## Table of mean nearest-neighbour distance and formation energy for crystals of four elements

This exercise uses calculated data for 7 crystals of four elements. The table gives mean nearest-neighbour distance and formation energy, obtained with PBEsol in VASP. The mean atomic masses require no calculation. They are taken from the formulas.

```
crystal	mean nearest-neighbour distance (Å)	formation energy (eV/atom)	mean atomic mass (u)
MgZnNi4O8 (I-4)	1.8976	-1.229	32.3
Y2AlGa2N5 (Cm)	2.0097	-0.969	41.4
KCuMoN2 (P-4m2)	2.1871	-0.032	45.3
SrTiIn2O6 (R32)	2.0025	-2.105	46.1
Ga2CuAuS4 (I-4)	2.3060	-0.492	66.0
Nb4Zn3Ga6Si3 (Pmm2)	2.6072	-0.317	66.9
La3Ga2InPt3 (Amm2)	2.8183	-1.005	139.6
```

The mean atomic mass and the mean nearest-neighbour distance go roughly hand in hand here. A higher mean atomic mass generally comes with a larger mean nearest-neighbour distance. SrTiIn2O6 and Y2AlGa2N5 run against this tendency. Although SrTiIn2O6 has the higher mean atomic mass (46.1 u, compared with 41.4 u for Y2AlGa2N5), its mean nearest-neighbour distance of 2.0025 Å is smaller than the 2.0097 Å of Y2AlGa2N5. For La3Ga2InPt3 the mean nearest-neighbour distance is 2.8183 Å, the largest value in the table. For MgZnNi4O8 it is 1.8976 Å, the smallest value.